### Values of maximum atomic spin moment and maximum gap near the Fermi level in point defects in crystals that contain oxygen

The maximum atomic spin moment and maximum gap near the Fermi level in this table rest on calculations with MS-PBEl in VASP and cover 6 point defects in crystals that contain oxygen. The calculations use crystal structures relaxed beforehand with another method, r2SCAN.

```json
[
  {"crystal": "BeO", "crystal structure": "P4_2/mnm", "defect": "H-doped, cell of 64 atoms", "max. spin moment of an atom (μB)": 0.2, "max. gap near the Fermi level (eV)": 5.174},
  {"crystal": "SrMoO4", "crystal structure": "I4_1/a", "defect": "Ti-doped, cell of 24 atoms", "max. spin moment of an atom (μB)": 0.6, "max. gap near the Fermi level (eV)": 2.919},
  {"crystal": "Sn2O3", "crystal structure": "–", "defect": "Bi-doped, sheet, cell of 30 atoms", "max. spin moment of an atom (μB)": 0.2, "max. gap near the Fermi level (eV)": 2.300},
  {"crystal": "Ca2VO3", "crystal structure": "C2/m", "defect": "Ca vacancy, cell of 47 atoms", "max. spin moment of an atom (μB)": 2.5, "max. gap near the Fermi level (eV)": 1.505},
  {"crystal": "KNbO3", "crystal structure": "Amm2", "defect": "N-doped, cell of 40 atoms", "max. spin moment of an atom (μB)": 0.5, "max. gap near the Fermi level (eV)": 0.917},
  {"crystal": "BiFeO3", "crystal structure": "R3c", "defect": "Te-doped, cell of 40 atoms", "max. spin moment of an atom (μB)": 3.9, "max. gap near the Fermi level (eV)": 0.663}
]
```

H-doped BeO shows the largest maximum gap near the Fermi level in the table, at 5.174 eV, while Te-doped BiFeO3 shows the smallest maximum gap near the Fermi level, at 0.663 eV. A larger maximum gap near the Fermi level generally goes along with a smaller maximum atomic spin moment in this table, although the trend is not strict. Against the trend, the maximum atomic spin moment of Ti-doped SrMoO4 is larger than that of Bi-doped Sn2O3, 0.6 μB against 0.2 μB, although its maximum gap near the Fermi level is larger, 2.919 eV against 2.300 eV.